### Crystals of the NiAs type and their calculated lattice parameter c and density

The table lists the lattice parameter c and density of 10 crystals of the NiAs type. All values were calculated with rev-vdW-DF2 in Quantum ESPRESSO 7.5.

```
crystal  c (Å)  density (g/cm³)
GeSe     6.934              5.5
FeS      5.069              6.0
PbSe     7.575              8.0
AlN      4.877              4.0
CdS      6.437              5.8
BN       4.031              3.8
SnSe     7.511              5.9
GeS      6.731              4.3
SiC      4.757              3.9
BeSe     5.553              4.9
```

The table shows a tendency. The density mostly grows with the lattice parameter c. GeSe and FeS go against this tendency. The lattice parameter c of GeSe is larger, at 6.934 Å against 5.069 Å. Yet its density is lower, at 5.5 g/cm³ against 6.0 g/cm³. In lattice parameter c, PbSe and SnSe hardly differ (7.575 Å and 7.511 Å). In density they differ clearly (8.0 g/cm³ and 5.9 g/cm³). Going down the group in GeSe 5.5 g/cm³, SnSe 5.9 g/cm³, PbSe 8.0 g/cm³, the density increases step by step.